Calculations with r2SCAN+D3(BJ) in VASP gave the mean nearest-neighbour distance and band gap of 9 crystals of space group P-1, which are listed here. The column of mean atomic mass follows from composition alone.

| crystal | mean nearest-neighbour distance (Å) | band gap (eV) | mean atomic mass (u) |
|---|---|---|---|
| CuSiH12N2O6 | 1.08 | 1.5 | 10.35 |
| CuGeH12N2O6 | 1.08 | 1.6 | 12.38 |
| CuSnH12N2O6 | 1.09 | 1.6 | 14.47 |
| CuPbH12N2O6 | 1.10 | 1.4 | 18.49 |
| H10C15O2 | 1.15 | 1.9 | 8.23 |
| AuO2F6 | 1.75 | 0.0 | 38.11 |
| BiSbS4 | 2.38 | 1.1 | 76.50 |
| ZrHfS4 | 2.54 | 1.2 | 66.33 |
| Sb2Te2Se | 2.93 | 0.3 | 115.54 |

In most cases, a higher mean atomic mass goes with a larger mean nearest-neighbour distance. The tendency does not hold for CuGeH12N2O6 and H10C15O2. The mean atomic mass of CuGeH12N2O6 is higher, 12.38 u against 8.23 u, but its mean nearest-neighbour distance, 1.08 Å, is smaller than that of H10C15O2, 1.15 Å.